Calculated work function and density of states near the Fermi level of films that contain niobium

For 11 films that contain niobium, the table gives work function and density of states near the Fermi level. The values come from PBE calculations run in VASP. Before these calculations, all structures had been relaxed with PBEsol.

```
crystal        crystal structure    film  work function (eV)  DOS within 0.2 eV of the Fermi level (states/eV per atom)
TaNbN(11-20)                P3m1   7.7 Å                3.62                                                        0.6
ScNbGa2(110)              P4/mmm   4.1 Å                3.63                                                        0.8
NbC(001)               rock salt  13.3 Å                3.69                                                        0.3
TaNb(100)                   Cmmm   6.5 Å                3.71                                                        1.4
Nb2V2CN3(100)               Imm2   7.2 Å                4.04                                                        0.7
NbSi2(0001)               P6_422  11.0 Å                4.05                                                        0.8
NbAl12(001)                 Im-3  11.4 Å                4.12                                                        0.4
NbAl2Ni(100)               I-4m2   9.4 Å                4.15                                                        0.8
NbSi2B(11-20)                R3m   7.8 Å                4.33                                                        0.5
NbWO4(010)                  Cmmm  10.6 Å                4.59                                                        0.5
NbCo3(111)            Cu3Au type   4.1 Å                4.62                                                        1.9
```

At the top of the range in work function stands NbCo3(111) with 4.62 eV. At the bottom stands TaNbN(11-20) with 3.62 eV. Across these crystals, knowing the work function says little about the density of states near the Fermi level. NbC(001) and TaNb(100) match closely in work function (3.69 eV, 3.71 eV) and still differ clearly in density of states near the Fermi level (0.3 states/eV per atom, 1.4 states/eV per atom).